### Computed gap between filled and empty levels, outward shift of the neighbours and maximum shift of a host atom of selected selenium vacancies in crystals that contain selenium

The table lists the gap between filled and empty levels, outward shift of the neighbours and maximum shift of a host atom of 13 selenium vacancies in crystals that contain selenium, calculated with r2SCAN+rVV10 in VASP 6.6.1.

```
crystal      crystal structure                                      defect  gap between filled and empty levels (eV)  mean outward shift of neighbours (Å)  max. shift of a host atom (Å)
Mo2TeSe3                  P3m1  Se vacancy (site 1 of 3), cell of 23 atoms                                     0.103                                −0.033                           0.04
Ge7SnSe7S                   Pm  Se vacancy (site 4 of 7), cell of 31 atoms                                     0.800                                 0.131                           0.93
GeSe                      Pnma                Se vacancy, cell of 31 atoms                                     0.744                                −0.452                           0.50
MoSeS                    P-6m2                Se vacancy, cell of 23 atoms                                     0.397                                −0.050                           0.06
W2Mo2Te5Se3               P3m1  Se vacancy (site 3 of 3), cell of 35 atoms                                     0.397                                −0.131                           0.14
W4TeSe7                   P3m1  Se vacancy (site 6 of 7), cell of 35 atoms                                     0.522                                −0.078                           0.08
SnSeS                     P3m1  Se vacancy (site 1 of 2), cell of 23 atoms                                     0.134                                 0.015                           0.59
W2TeSe3                   P3m1  Se vacancy (site 3 of 6), cell of 35 atoms                                     0.174                                −0.068                           0.07
WMoTeSe3                  P3m1  Se vacancy (site 1 of 3), cell of 23 atoms                                     0.066                                −0.033                           0.04
Mo2TeSeS2                 P3m1  Se vacancy (site 2 of 2), cell of 35 atoms                                     0.000                                −0.024                           0.06
MoTeSe                  P6_3mc                Se vacancy, cell of 23 atoms                                     0.094                                −0.041                           0.05
Mo4Te5Se3                   Pm  Se vacancy (site 2 of 3), cell of 23 atoms                                     0.210                                −0.053                           0.09
Mo4Te4Se3S                  Pm  Se vacancy (site 3 of 3), cell of 23 atoms                                     0.000                                −0.029                           0.07
```

Crystals with a larger maximum shift of a host atom mostly also have a larger gap between filled and empty levels. One exception is the Se vacancy in SnSeS. Its maximum shift of a host atom is larger than that of the Se vacancy in W4TeSe7 (0.59 Å against 0.08 Å), but its gap between filled and empty levels, 0.134 eV, is smaller than that of the Se vacancy in W4TeSe7, 0.522 eV. The 9 crystals that contain tellurium have a mean gap between filled and empty levels of 0.174 eV. For the others, the mean is 0.519 eV.